This entry covers 10 crystals of two elements. Their volumes per atom were calculated with revPBE+D3(BJ), using VASP. The mean atomic mass is not a calculated result. It follows from the formula.

```
crystal    structure  volume per atom (Å³)  mean atomic mass (u)
MgB2          P6/mmm                  9.13                  15.3
MoS2        P6_3/mmc                 16.52                  53.4
HfO2        fluorite                 10.72                  70.2
ZrAs          P6/mmm                 21.13                  83.1
MoSe2       P6_3/mmc                 18.96                  84.6
MnSb       NiAs type                 18.87                  88.3
CuI      zinc blende                 26.18                  95.2
Cu3Au     Cu3Au type                 12.57                  96.9
Nb3Sn          Pm-3n                 17.80                  99.4
MnPt          P4/mmm                 14.54                 125.0
```

CuI has the largest volume per atom in the table, at 26.18 Å³. MgB2 has the smallest, at 9.13 Å³. Knowing the volume per atom of a crystal in this table says little about its mean atomic mass.